The table below gives the Fermi velocities of 13 crystals with the Heusler structure that contain silver, calculated with PBE in FLEUR. The mean atomic mass requires no calculation, being determined by the formula.

| crystal | mean atomic mass (u) | mean Fermi velocity (×10⁵ m/s) |
|---|---|---|
| LiInAg2 | 84.4 | 12.2 |
| TaAgIr2 | 168.3 | 4.2 |
| LiAg2Ge | 73.8 | 9.8 |
| LiAg2Sn | 85.3 | 11.6 |
| MgInAg2 | 88.7 | 14.1 |
| TiAl2Ag | 52.4 | 2.8 |
| Ni2AgSn | 86.0 | 6.0 |
| LiGaAg2 | 73.1 | 11.8 |
| Li2AlAg | 37.2 | 10.3 |
| Co2AgSn | 86.1 | 2.7 |
| MgScAg2 | 71.3 | 4.9 |
| LiAg2Pb | 107.5 | 9.7 |
| TaCo2Ag | 101.7 | 3.2 |

The highest Fermi velocity in the table belongs to MgInAg2, at 14.1 ×10⁵ m/s, and the lowest to Co2AgSn, at 2.7 ×10⁵ m/s. Within this set of crystals, the Fermi velocity cannot be read off from the mean atomic mass. In the series LiAg2Ge 9.8 ×10⁵ m/s, LiAg2Sn 11.6 ×10⁵ m/s, LiAg2Pb 9.7 ×10⁵ m/s, the Fermi velocity does not change in one direction down the group.